The table below lists the surface energy and mean nearest-neighbour distance of 12 films that contain platinum. I calculated all values with PET-MAD-S 1.6 in UPET.

<table>
<tr><th>crystal</th><th>crystal structure</th><th>film</th><th>surface energy (J/m²)</th><th>mean nearest-neighbour distance (Å)</th></tr>
<tr><td>PtRu2(001)</td><td>Immm</td><td>16.3 Å</td><td>3.2</td><td>2.634</td></tr>
<tr><td>PtMo(100)</td><td>Pmma</td><td>9.0 Å</td><td>2.5</td><td>2.639</td></tr>
<tr><td>Pt4Ru(110)</td><td>I4/mmm</td><td>3.9 Å</td><td>2.2</td><td>2.606</td></tr>
<tr><td>Cu3Pt2(10-11)</td><td>R-3m</td><td>9.2 Å</td><td>1.9</td><td>2.505</td></tr>
<tr><td>Al3CuPt(11-20)</td><td>P3m1</td><td>6.4 Å</td><td>1.4</td><td>2.484</td></tr>
<tr><td>Cu9Au2Pt(0001)</td><td>P-3m1</td><td>6.4 Å</td><td>1.4</td><td>2.568</td></tr>
<tr><td>Mg2PdPt(010)</td><td>C2/m</td><td>4.5 Å</td><td>1.4</td><td>2.626</td></tr>
<tr><td>TiPtSi2(100)</td><td>Pmn2_1</td><td>8.0 Å</td><td>1.4</td><td>2.501</td></tr>
<tr><td>PtGe(001)</td><td>Pnma</td><td>12.2 Å</td><td>1.2</td><td>2.510</td></tr>
<tr><td>CuPtSn2(10-10)</td><td>P-3m1</td><td>10.6 Å</td><td>0.9</td><td>2.633</td></tr>
<tr><td>K4PdPt(11-20)</td><td>R-3m</td><td>10.7 Å</td><td>0.3</td><td>3.195</td></tr>
<tr><td>K2PtBr6(111)</td><td>Fm-3m</td><td>17.3 Å</td><td>0.1</td><td>2.728</td></tr>
</table>

The surface energy ranges from 0.1 J/m² for K2PtBr6(111) to 3.2 J/m² for PtRu2(001). The mean nearest-neighbour distance and the surface energy do not appear to be related in any clear way here. The mean nearest-neighbour distance of PtRu2(001) (2.634 Å) is close to that of Mg2PdPt(010) (2.626 Å). Their surface energies, however, differ clearly, at 3.2 J/m² and 1.4 J/m².